### Calculated minimum direct gap and mean nearest-neighbour distance of crystals of space group P1 that contain phosphorus

The minimum direct gap and mean nearest-neighbour distance of 7 crystals of space group P1 that contain phosphorus are listed below. They were computed with VASP, using r2SCAN.

```
crystal,minimum direct gap (eV),mean nearest-neighbour distance (Å)
Zn2Si2SbAsP2,1.10,2.34
Al2Ga4As3P3,1.83,2.38
Zn2Ge2SbAsP2,0.80,2.40
Mg2AsP7,0.83,2.28
Zn2Sn2SbAsP2,0.50,2.46
Si5Ge7P16,0.53,2.26
PtSi3P2,1.39,2.29
```

For these crystals, the mean nearest-neighbour distance and the minimum direct gap appear unrelated. Of all crystals in the table, Zn2Sn2SbAsP2 has the largest mean nearest-neighbour distance, at 2.46 Å. The smallest mean nearest-neighbour distance belongs to Si5Ge7P16, at 2.26 Å.